### Computed shear modulus, Poisson's ratio, transverse speed of sound and elastic constant C33 of crystals of space group P6_3/mmc

Scope: 8 crystals of space group P6_3/mmc. Quantities: shear modulus, Poisson's ratio, transverse speed of sound and elastic constant C33. All were calculated with PET-OMat-S in UPET 0.3.1.

| crystal | shear modulus (GPa) | Poisson's ratio | transverse speed of sound (km/s) | C33 (GPa) |
|---|---|---|---|---|
| Y | 20.12 | 0.26 | 2.099 | 69.05 |
| Ni3Pd | 60.01 | 0.35 | 2.481 | 311.53 |
| ZrAs | 62.60 | 0.27 | 3.060 | 187.59 |
| Si | 63.35 | 0.22 | 5.267 | 198.04 |
| Hf2ZnC | 70.08 | 0.26 | 2.535 | 189.34 |
| Hf4VN3 | 82.02 | 0.30 | 2.581 | 283.07 |
| Co2Mo | 108.53 | 0.27 | 3.318 | 334.40 |
| Ta3Al3C5 | 127.58 | 0.25 | 3.735 | 327.28 |

The elastic constant C33 ranges from 69.05 GPa for Y to 334.40 GPa for Co2Mo. Crystals with a higher elastic constant C33 mostly have a higher shear modulus as well. The trend fails for Ni3Pd and Hf2ZnC. Of the two, Ni3Pd has the higher elastic constant C33, at 311.53 GPa against 189.34 GPa. Yet its shear modulus of 60.01 GPa is lower than the 70.08 GPa of Hf2ZnC.